### Elastic constant C13 and elastic constant C11 of crystals of space group P6_3/mmc

The elastic constant C13 and elastic constant C11 shown below for 9 crystals of space group P6_3/mmc were calculated with PBE, with every run done in VASP 6.6.1.

```json
[
  {"crystal": "GaAuO2", "C13 (GPa)": 95.96, "C11 (GPa)": 223},
  {"crystal": "Mg2In2O5", "C13 (GPa)": 73.84, "C11 (GPa)": 199},
  {"crystal": "Si", "C13 (GPa)": 33.34, "C11 (GPa)": 182},
  {"crystal": "In2Cd2O5", "C13 (GPa)": 79.94, "C11 (GPa)": 158},
  {"crystal": "LiBeSb", "C13 (GPa)": 8.07, "C11 (GPa)": 144},
  {"crystal": "NaCuAs", "C13 (GPa)": 14.97, "C11 (GPa)": 115},
  {"crystal": "AlAuSe2", "C13 (GPa)": 37.75, "C11 (GPa)": 79},
  {"crystal": "NaHgSb", "C13 (GPa)": 8.11, "C11 (GPa)": 70},
  {"crystal": "KLiS", "C13 (GPa)": 12.94, "C11 (GPa)": 64}
]
```

Where the elastic constant C13 is higher, the elastic constant C11 is usually higher too. Compare AlAuSe2 and LiBeSb. The elastic constant C13 of AlAuSe2 (37.75 GPa) is higher than that of LiBeSb (8.07 GPa), but the elastic constant C11 of AlAuSe2 (79 GPa) is lower than that of LiBeSb (144 GPa). If we split the table into crystals that contain oxygen and those that do not, the 3 in the first group have a mean elastic constant C11 of 193 GPa and the rest a mean of 109 GPa. The highest elastic constant C11 in the table, 223 GPa, is found for GaAuO2. At the other end, KLiS has the lowest elastic constant C11, 64 GPa. Although the elastic constant C13 of LiBeSb (8.07 GPa) is close to that of NaHgSb (8.11 GPa), their elastic constant C11 differs clearly, at 144 GPa and 70 GPa.